Computed refractive index at 589 nm, elastic constant C12 and refractive index at 193 nm of crystals of space group P4/mmm that contain nitrogen

This table collects calculated values of refractive index at 589 nm, elastic constant C12 and refractive index at 193 nm for 6 crystals of space group P4/mmm that contain nitrogen. The calculations used PBEsol as implemented in VASP.

| crystal | refractive index at 589 nm | C12 (GPa) | refractive index at 193 nm |
|---|---|---|---|
| CaMg2BiN | 4.211 | 61 | 1.287 |
| CsCd4AsN2 | 3.533 | 29 | 1.287 |
| CsZn4AsN2 | 3.831 | 39 | 1.385 |
| CaMg2PN | 3.602 | 57 | 1.404 |
| CaMg2AsN | 3.778 | 59 | 1.425 |
| CsMg4AsN2 | 3.050 | 24 | 1.721 |

The elastic constant C12 is highest for CaMg2BiN (61 GPa). It is lowest for CsMg4AsN2 (24 GPa). Crystals with a higher elastic constant C12 tend to have a higher refractive index at 589 nm as well. The tendency does not hold for CaMg2PN and CsZn4AsN2. Although the elastic constant C12 is higher for CaMg2PN, at 57 GPa compared with 39 GPa, its refractive index at 589 nm of 3.602 is lower than the 3.831 of CsZn4AsN2. A mean elastic constant C12 of 59 GPa holds for the 3 crystals that contain calcium. The rest have a mean of 31 GPa.

A calculation of this kind does not prove that a crystal can be made. Some of the crystals here exist only on paper.